## Table of effective electron mass, minimum direct gap, effective hole mass and lattice parameter a for crystals with the rock-salt structure

Here 8 crystals with the rock-salt structure are listed with effective electron mass, minimum direct gap, effective hole mass and lattice parameter a. These values were calculated in VASP with LAK.

```json
[
  {"crystal": "CsF", "electron mass (mₑ)": 0.4, "minimum direct gap (eV)": 6.0, "hole mass (mₑ)": 1.9, "a (Å)": 6.0083},
  {"crystal": "RbCl", "electron mass (mₑ)": 0.4, "minimum direct gap (eV)": 5.5, "hole mass (mₑ)": 1.8, "a (Å)": 6.5570},
  {"crystal": "CsI", "electron mass (mₑ)": 0.4, "minimum direct gap (eV)": 4.2, "hole mass (mₑ)": 1.2, "a (Å)": 7.7572},
  {"crystal": "NaBr", "electron mass (mₑ)": 0.3, "minimum direct gap (eV)": 5.3, "hole mass (mₑ)": 1.0, "a (Å)": 5.8719},
  {"crystal": "MgO", "electron mass (mₑ)": 0.4, "minimum direct gap (eV)": 5.9, "hole mass (mₑ)": 0.9, "a (Å)": 4.2032},
  {"crystal": "SrS", "electron mass (mₑ)": 0.4, "minimum direct gap (eV)": 3.6, "hole mass (mₑ)": 0.6, "a (Å)": 6.0764},
  {"crystal": "MgS", "electron mass (mₑ)": 0.4, "minimum direct gap (eV)": 5.2, "hole mass (mₑ)": 0.6, "a (Å)": 5.2068},
  {"crystal": "CaS", "electron mass (mₑ)": 0.4, "minimum direct gap (eV)": 3.9, "hole mass (mₑ)": 0.6, "a (Å)": 5.7336}
]
```

Where the effective hole mass is larger, the minimum direct gap is usually larger too. Compare CsI with MgO. The effective hole mass of CsI is larger: 1.2 mₑ against 0.9 mₑ. The minimum direct gap of CsI is smaller: 4.2 eV against 5.9 eV. The mean effective hole mass is 0.6 mₑ for crystals that contain sulfur. There are 3 of them. The remaining crystals average 1.4 mₑ.